The table below lists the defect formation energy and maximum shift of a host atom of 12 point defects in crystals that contain oxygen, calculated with MACE-MPA-0 in MACE.

```
crystal,crystal structure,defect,defect formation energy (eV),max. shift of a host atom (Å)
MgCdSn2O6,R3,"Mg-on-Cd antisite, cell of 40 atoms",-3.0,0.2
Ba2ScTaO6,Pmm2,"H interstitial, cell of 31 atoms",0.3,0.2
Zr3O,R-3c,"Zr vacancy, cell of 31 atoms",0.6,0.1
GeO2,P3_121,"O vacancy, cell of 26 atoms",1.1,0.4
HfTiPb2O6,P4mm,"Hf interstitial, cell of 31 atoms",2.0,1.0
Zn2GeSnO6,R3,"Zn-on-Sn antisite, cell of 40 atoms",2.6,0.3
Sc3InO,Pm-3m,"In vacancy, cell of 34 atoms",3.3,0.0
HfTiAl4O10,Amm2,"O vacancy (next to 3 Al and 1 Ti), cell of 47 atoms",5.2,0.3
ScInCu2O4,R-3m,"Cu-on-Sc antisite, cell of 32 atoms",7.9,0.0
ScAl2InO6,R3,"Al vacancy (site 2 of 2), cell of 39 atoms",11.1,0.2
ScAl3O6,R3,"Al vacancy (site 1 of 3), cell of 39 atoms",11.5,0.4
ZrHf3O8,P-4m2,"Zr vacancy, cell of 47 atoms",15.6,0.3
```

Set against the defect formation energy, the maximum shift of a host atom of these crystals shows no evident trend.

Each defect is neutral, and its energy is for atoms exchanged with the pure elements.